Calculated mean nearest-neighbour distance, ionisation energy, minimum direct gap and electron affinity across films that contain boron

This table gives the mean nearest-neighbour distance, ionisation energy, minimum direct gap and electron affinity of 13 films that contain boron. Every value was computed with r2SCAN using VASP 6.6.1.

| crystal | crystal structure | film | mean nearest-neighbour distance (Å) | ionisation energy (eV) | minimum direct gap (eV) | electron affinity (eV) |
|---|---|---|---|---|---|---|
| InBP2(11-20) | R3m | 5.4 Å | 2.07 | 4.291 | 0.465 | 4.06 |
| AlBSb2(11-20) | R3m | 8.0 Å | 2.37 | 4.937 | 0.883 | 4.36 |
| Al2B3As5(100) | C2 | 16.5 Å | 2.17 | 4.806 | 1.104 | 3.70 |
| B2PN(11-20) | R3m | 8.7 Å | 1.63 | 5.011 | 1.341 | 4.43 |
| B3P2N(100) | Imm2 | 6.0 Å | 1.64 | 5.781 | 1.591 | 4.52 |
| Mg3BN3(110) | P4/mmm | 4.4 Å | 1.75 | 4.292 | 1.707 | 2.93 |
| BP(10-10) | wurtzite | 11.0 Å | 1.91 | 5.167 | 1.739 | 4.42 |
| GaBP2(11-20) | R3m | 3.5 Å | 1.98 | 5.869 | 1.840 | 4.05 |
| BAs(110) | zinc blende | 6.8 Å | 2.02 | 5.485 | 1.869 | 4.75 |
| AlBPN(11-20) | P3m1 | 4.7 Å | 1.68 | 5.561 | 1.892 | 3.81 |
| AlBN2(11-20) | P3m1 | 7.1 Å | 1.59 | 5.133 | 2.974 | 2.18 |
| BSbO4(100) | I-4 | 9.6 Å | 1.52 | 6.917 | 3.230 | 3.76 |
| NaBF4(001) | Cmcm | 10.4 Å | 1.55 | 9.771 | 9.163 | 0.89 |

As a rule, though not always, the entries with a larger mean nearest-neighbour distance show a smaller minimum direct gap. For BAs(110) (mean nearest-neighbour distance 2.02 Å, minimum direct gap 1.869 eV) and B2PN(11-20) (mean nearest-neighbour distance 1.63 Å, minimum direct gap 1.341 eV), the tendency fails: the larger mean nearest-neighbour distance belongs to BAs(110), yet its minimum direct gap is larger.